The table lists the ionisation energy, electron affinity and minimum direct gap of 13 films with (110) faces, which we calculate with TPSS in VASP 6.6.1. Before these calculations, we relax the crystal structures with r2SCAN.

| crystal | crystal structure | film | ionisation energy (eV) | electron affinity (eV) | minimum direct gap (eV) |
|---|---|---|---|---|---|
| SnO2(110) | rutile | 13.5 Å | 7.530 | 6.46 | 1.1 |
| AlP(110) | zinc blende | 17.4 Å | 5.749 | 4.48 | 1.6 |
| NaI(110) | rock salt | 11.3 Å | 5.642 | 2.12 | 3.5 |
| Na2PtH6(110) | Fm-3m | 7.7 Å | 6.399 | 2.32 | 4.2 |
| InSb(110) | zinc blende | 7.0 Å | 4.595 | 4.32 | 0.9 |
| Cd2TeSe(110) | Pmn2_1 | 8.0 Å | 5.436 | 4.27 | 1.2 |
| LiInO2(110) | I4_1/amd | 6.1 Å | 5.442 | 3.60 | 1.8 |
| ZnSe(110) | zinc blende | 8.0 Å | 5.735 | 3.61 | 2.1 |
| ZnF2(110) | rutile | 6.8 Å | 8.388 | 4.73 | 3.7 |
| ZnO(110) | zinc blende | 6.4 Å | 5.837 | 4.39 | 1.4 |
| H4BrN(110) | P-43m | 11.2 Å | 5.623 | 1.57 | 4.1 |
| InN(110) | zinc blende | 16.1 Å | 5.036 | 4.77 | 0.3 |
| GaAgSe2(110) | I-42d | 8.4 Å | 5.716 | 4.13 | 1.6 |

The table shows a tendency for the minimum direct gap to decrease as the electron affinity increases. ZnF2(110) departs from this tendency. Its electron affinity is larger than that of GaAgSe2(110) (4.73 eV against 4.13 eV), but its minimum direct gap is larger (3.7 eV against 1.6 eV). A further exception appears for AlP(110) and Cd2TeSe(110). Although AlP(110) has the larger electron affinity, with 4.48 eV against 4.27 eV for Cd2TeSe(110), the calculation gives AlP(110) a minimum direct gap of 1.6 eV, which is larger than the 1.2 eV of Cd2TeSe(110). The largest value of the minimum direct gap belongs to Na2PtH6(110) (4.2 eV) and the smallest to InN(110) (0.3 eV). Close values of the electron affinity (4.73 eV for ZnF2(110), 4.77 eV for InN(110)) do not bring close values of the minimum direct gap, which are 3.7 eV and 0.3 eV. Grouping the 3 crystals that contain indium gives a mean minimum direct gap of 1.0 eV. Outside this group the mean is 2.5 eV.